The table lists 13 crystals with the wurtzite structure together with their band gaps, as calculated with r2SCAN in VASP. For the geometry, we relied on structures relaxed earlier with PBEsol. The mean atomic mass is not a calculated result. It follows directly from the formula.

\begin{tabular}{lrr}
\hline
crystal & mean atomic mass (u) & band gap (eV) \\
\hline
IrSi & 110.15 & 0.00 \\
MnTe & 91.27 & 0.56 \\
MgTe & 75.95 & 3.20 \\
CdS & 72.23 & 1.68 \\
ZnSe & 72.18 & 2.01 \\
CdO & 64.20 & 0.15 \\
MoN & 54.98 & 0.00 \\
NbN & 53.46 & 0.00 \\
MgSe & 51.64 & 3.35 \\
ZnS & 48.72 & 2.89 \\
TiS & 39.96 & 0.00 \\
BP & 20.89 & 1.17 \\
AlN & 20.49 & 4.85 \\
\hline
\end{tabular}

Knowing the band gap of a crystal in this table tells us little about its mean atomic mass.